Exercise: comparing net spin moments per atom across crystals that contain vanadium

Here we look at 13 crystals that contain vanadium. Their net spin moments per atom were calculated with PBEsol, using VASP 6.6.1, and are collected in the table. These calculations start from structures that had already been relaxed with PBE. The mean atomic mass is not a result of the calculations. It follows directly from the chemical formula.

| crystal | mean atomic mass (u) | net moment per atom (μB) |
|---|---|---|
| VGe2B (R3m) | 52 | 0.785 |
| VCrSe4 (Imma) | 70 | 0.531 |
| VO2 (rutile) | 28 | 0.334 |
| VO2 (Imma) | 28 | 0.333 |
| NbVO4 (Pmma) | 35 | 0.273 |
| Li2VO3 (Cc) | 19 | 0.167 |
| TiVO4 (Pc) | 27 | 0.167 |
| HfVO4 (P2_1) | 49 | 0.167 |
| Ti3VO8 (P-4m2) | 27 | 0.081 |
| CaVO3 (cubic perovskite) | 28 | 0.067 |
| VWO5 (I4mm) | 45 | 0.000 |
| MgVPBr (P4/mmm) | 47 | 0.000 |
| VCo2MoSi2 (Fmm2) | 53 | 0.000 |

In this table, the mean atomic mass and the net spin moment per atom show no clear relation.